**Worked example with crystals of three elements and their densities of states at the Fermi level**

We calculated the densities of states at the Fermi level for 7 crystals of three elements and collected the results in the table below. The method was r2SCAN+SOC, and the program was the unnamed code. We did not relax the structures in this step. They had already been relaxed with PBEsol. The mean atomic mass depended only on the formula, so it was not part of the calculated results.

| crystal | mean atomic mass (u) | DOS at the Fermi level (states/eV per atom) |
|---|---|---|
| YAl2Si2 (P-3m1) | 40 | 0.30 |
| K2WCl6 (Fm-3m) | 53 | 1.10 |
| HfTiSi2 (P2_1/m) | 71 | 0.20 |
| Al2BiP (R-3m) | 73 | 0.38 |
| Zn2AsI (P-6m2) | 83 | 0.17 |
| HfTiGe2 (P2_1/m) | 93 | 0.17 |
| TaNbN2 (P-6m2) | 75 | 0.17 |

As a rule, a higher mean atomic mass went along with a lower density of states at the Fermi level in this table. The rule was a tendency, and it had exceptions. The trend did not hold for every pair. K2WCl6 had the higher mean atomic mass (53 u against 40 u), yet its density of states at the Fermi level (1.10 states/eV per atom) was higher than that of YAl2Si2 (0.30 states/eV per atom).